### Computed work function and density of states near the Fermi level of films that contain germanium

The table holds calculated work function and density of states near the Fermi level. It covers 18 films that contain germanium. The method is PBE, and the program is VASP 6.6.1.

| crystal | crystal structure | film | work function (eV) | DOS within 0.2 eV of the Fermi level (states/eV per atom) |
|---|---|---|---|---|
| Ni2Ru2SiGe(11-20) | P3m1 | 6.2 Å | 4.820 | 1.0 |
| WSiGe(100) | – | 8 Å, Ge at the surface | 4.817 | 0.6 |
| PdPtSiGe(010) | P2_1/m | 3.6 Å | 4.774 | 0.7 |
| NiSiGe(110) | half-Heusler | 7.9 Å | 4.654 | 0.3 |
| NiPtGe2(010) | – | 11 Å, Ge at the surface | 4.642 | 0.4 |
| Pt2SiGe(010) | – | 12 Å, Ge at the surface | 4.621 | 0.4 |
| MnAlGe(100) | P4/nmm | 9.7 Å | 4.566 | 0.5 |
| NbIrGe(010) | Pnma | 3.9 Å | 4.560 | 0.9 |
| Cr3GeSb2(10-10) | – | 10 Å, Ge at the surface | 4.510 | 0.6 |
| NiPdSiGe(010) | P2_1/m | 5.2 Å | 4.509 | 0.4 |
| GeSn(100) | Pmm2 | 15.3 Å, H-capped | 4.398 | 0.0 |
| W3SiGe5(010) | Fmm2 | 21.2 Å | 4.348 | 0.5 |
| W3Si4Ge2(010) | Fmm2 | 6.9 Å | 4.339 | 0.7 |
| MoSiGe(001) | Cmcm | 4.6 Å | 4.291 | 0.8 |
| LaIrGe3(100) | I4mm | 11.2 Å | 3.961 | 0.4 |
| LaCo2SiGe(100) | I4mm | 4.0 Å | 3.815 | 0.9 |
| SrZrAl2Ge2(010) | Imm2 | 6.4 Å | 3.732 | 0.7 |
| RbRu2Ge2(010) | Fddd | 10.6 Å | 3.560 | 0.6 |

The densities of states near the Fermi level and the work functions in this table are not clearly related.